Calculated values (LDA, GPAW) of the mean nearest-neighbour distance, electron affinity and surface energy are tabulated for 8 films that contain selenium.

```
crystal            crystal structure    film  mean nearest-neighbour distance (Å)  electron affinity (eV)  surface energy (J/m²)
Zn3SeS2(100)                    Imm2   7.6 Å                                 2.26                     3.8                   0.60
Zn2SeS(11-20)                   P3m1   9.6 Å                                 2.29                     3.8                   0.54
GeSe2(010)                      Fdd2  21.3 Å                                 2.36                     4.6                   0.36
NaNbSeS(11-20)                 P-6m2   6.8 Å                                 2.51                     3.6                   1.41
Ge2SnTe2Se(11-20)               P3m1   6.2 Å                                 2.63                     4.5                   0.53
Cd3Te2Se(11-20)                 P3m1   6.7 Å                                 2.64                     4.1                   0.38
BiSeI(010)                      Pnma   8.4 Å                                 2.77                     4.4                   0.40
Pb2TeSe(11-20)                  R-3m   8.8 Å                                 2.87                     4.1                   0.42
```

The electron affinity and the surface energy tend to move in opposite directions. An exception is Ge2SnTe2Se(11-20): its electron affinity is larger than that of Cd3Te2Se(11-20) (4.5 eV against 4.1 eV), yet its surface energy is higher (0.53 J/m² against 0.38 J/m²). Of all entries, the surface energy is highest for NaNbSeS(11-20), at 1.41 J/m², and lowest for GeSe2(010), at 0.36 J/m². A mean surface energy of 0.85 J/m² is found for the 3 crystals that contain sulfur, against 0.42 J/m² for the rest.